**Calculated maximum gap near the Fermi level, change in volume per atom and distance to the site's neighbours of vanadium-doped crystals**

The table below holds the maximum gap near the Fermi level, change in volume per atom and distance to the site's neighbours for 9 vanadium-doped crystals. All values are computed with PBEsol in the unnamed code.

| crystal | crystal structure | defect | max. gap near the Fermi level (eV) | change in volume (%) | mean distance to neighbours (Å) |
|---|---|---|---|---|---|
| ZnS | P6_3mc | V-doped, cell of 32 atoms | 1.2 | 0.4 | 2.34 |
| NiO | R-3m | V-doped, cell of 52 atoms | 0.7 | 0.6 | 2.03 |
| Ba2ZrTiO6 | Pmm2 | V-doped, cell of 40 atoms | 1.7 | -0.4 | 1.94 |
| ZrHfSi2O8 | Cm | V-doped, cell of 36 atoms | 2.0 | 1.8 | 1.94 |
| CaTiGeO5 | C2/c | V-doped, cell of 32 atoms | 2.2 | -0.6 | 1.94 |
| ScNbO4 | P2/c | V-doped, cell of 48 atoms | 2.7 | -1.1 | 1.92 |
| LiTaO3 | R3c | V-doped, cell of 70 atoms | 2.8 | -0.7 | 1.91 |
| NbGaO4 | P2/c | V-doped, cell of 48 atoms | 2.4 | -1.0 | 1.91 |
| Si2SnO6 | C2 | V-doped, cell of 36 atoms | 3.3 | -0.1 | 1.78 |

Of all the crystals here, V-doped Si2SnO6 has the largest maximum gap near the Fermi level (3.3 eV) and V-doped NiO the smallest maximum gap near the Fermi level (0.7 eV). I see a tendency for crystals with a larger distance to the site's neighbours to have a smaller maximum gap near the Fermi level, with some exceptions. Against this tendency, the maximum gap near the Fermi level of V-doped ZnS (1.2 eV) is larger than that of V-doped NiO (0.7 eV), although V-doped ZnS has a larger distance to the site's neighbours (2.34 Å against 2.03 Å).